### Lattice parameter c and volume per atom of crystals of space group P312: calculated values

The table lists the lattice parameter c and volume per atom of 8 crystals of space group P312, as calculated at the SCAN+rVV10 level with VASP.

```
crystal     c (Å)  volume per atom (Å³)
GaBiSO6     4.888                 11.19
SrMnWO6     5.329                 13.18
GaBiTeO6    4.968                 12.75
GaInGe2Te6  7.194                 30.94
GaWBiO6     4.925                 12.61
GaBiSeO6    4.948                 11.98
SrMnTeO6    5.383                 13.32
SrMnSO6     5.328                 11.57
```

A larger volume per atom is, in most cases, accompanied by a larger lattice parameter c. GaWBiO6 goes against this: its volume per atom is larger than that of SrMnSO6 (12.61 Å³ against 11.57 Å³), yet its lattice parameter c is smaller (4.925 Å against 5.328 Å).